Calculations with PBEsol+D3(BJ) in Quantum ESPRESSO 7.5 were carried out for 10 crystals that contain nitrogen. The table gives the resulting band gaps. The atomic positions and cell parameters were fixed at the result of a preceding relaxation with r2SCAN. The column for mean atomic mass is computed from the formula of each crystal and is independent of the method used. Band gaps calculated with PBEsol+D3(BJ) are usually smaller than measured ones.

| crystal | structure | band gap (eV) | mean atomic mass (u) |
|---|---|---|---|
| InN | wurtzite | 0.000 | 64.4 |
| AlN | R3m | 3.707 | 20.5 |
| AlN | wurtzite | 4.142 | 20.5 |
| GaN | wurtzite | 1.899 | 41.9 |
| In4SbP2N | R3m | 0.000 | 82.1 |
| Ga3InN4 | P3m1 | 0.307 | 47.5 |
| Al2GaInN4 | Pm | 1.683 | 36.8 |
| AlN | rock salt | 4.522 | 20.5 |
| GaN | zinc blende | 1.724 | 41.9 |
| Ca2N | R-3m | 0.000 | 31.4 |

Descending one group of the periodic table gives the series AlN (wurtzite) 4.142 eV, GaN (wurtzite) 1.899 eV, InN 0.000 eV. The band gap decreases steadily along it. In general, the mean atomic mass is lower where the band gap is larger, with some exceptions. Not every pair follows the trend, however. GaN (wurtzite) has a larger band gap than Ca2N, with 1.899 eV compared with 0.000 eV, but its mean atomic mass of 41.9 u is higher than the 31.4 u of Ca2N. Among the crystals in the table, 4 contain aluminium. Their mean band gap is 3.514 eV, while that of the rest is 0.655 eV.